### Calculated distance to the site's neighbours and density of states near the Fermi level for carbon-doped crystals

Collected here are 14 carbon-doped crystals together with their distance to the site's neighbours and density of states near the Fermi level, as calculated in Quantum ESPRESSO with PBEsol.

| crystal | crystal structure | defect | mean distance to neighbours (Å) | DOS within 0.4 eV of the Fermi level (states/eV per atom) |
|---|---|---|---|---|
| Zr4Pd2O | Fd-3m | C-doped, cell of 28 atoms | 2.282 | 0.9 |
| CrB | Cmcm | C-doped, cell of 24 atoms | 1.724 | 0.7 |
| Li3Zr2Ir3B | R3m | C-doped, cell of 36 atoms | 2.054 | 0.5 |
| Ti2AlN | P6_3/mmc | C-doped, cell of 32 atoms | 2.076 | 0.4 |
| VB2 | P6/mmm | C-doped, cell of 24 atoms | 1.670 | 0.4 |
| Ti4NbN5 | C2/m | C-doped, cell of 30 atoms | 2.110 | 0.4 |
| TiMoN2 | P-3m1 | C-doped, cell of 36 atoms | 2.144 | 0.4 |
| WMoN2 | P6_3/mmc | C-doped, cell of 32 atoms | 2.153 | 0.4 |
| TaNbN | P31m | C-doped, cell of 27 atoms | 2.156 | 0.4 |
| ZrHfTiN3 | P3m1 | C-doped, cell of 24 atoms | 2.185 | 0.3 |
| YB2 | P6/mmm | C-doped, cell of 24 atoms | 1.840 | 0.3 |
| Zr5HfN6 | Pmmm | C-doped, cell of 24 atoms | 2.267 | 0.3 |
| ZrHf3N4 | Pm-3m | C-doped, cell of 32 atoms | 2.243 | 0.3 |
| Al2InPN2 | P3m1 | C-doped, cell of 24 atoms | 1.908 | 0.1 |

In this table, the density of states near the Fermi level and the distance to the site's neighbours show no clear relation to each other.